# Degree of spin polarisation near the Fermi level, net spin moment per atom and density of states near the Fermi level computed for crystals that contain carbon

Calculations with WC in FLEUR MaX-R8.1 gave the degree of spin polarisation near the Fermi level, net spin moment per atom and density of states near the Fermi level of the 7 crystals that contain carbon listed here. Structural relaxation had been carried out earlier with a different method, PBEsol.

```
crystal	structure	degree of spin polarisation (%)	net moment per atom (μB)	DOS within 0.2 eV of the Fermi level (states/eV per atom)
ErTaC2	R-3m	94.26	0.69	3.414
Fe2C	Pnnm	51.43	1.01	0.816
Cd2Fe3Co3C2	P4mm	61.15	0.54	0.823
Mn6ZnSnC2	P4/mmm	38.41	0.81	0.773
Zn2Fe3Co3C2	P4mm	67.01	0.51	0.721
Sc3FeC4	Immm	5.35	0.06	0.371
TaCrC2	R-3m	31.67	0.39	0.551
```

A higher degree of spin polarisation near the Fermi level mostly went together with a higher density of states near the Fermi level. Not every crystal followed this tendency. Zn2Fe3Co3C2, with a degree of spin polarisation near the Fermi level of 67.01 %, had a higher degree of spin polarisation near the Fermi level than Fe2C (51.43 %), yet its density of states near the Fermi level of 0.721 states/eV per atom was lower than the 0.816 states/eV per atom of Fe2C. Of the crystals listed, ErTaC2 had the highest degree of spin polarisation near the Fermi level, 94.26 %, and Sc3FeC4 had the lowest degree of spin polarisation near the Fermi level, 5.35 %.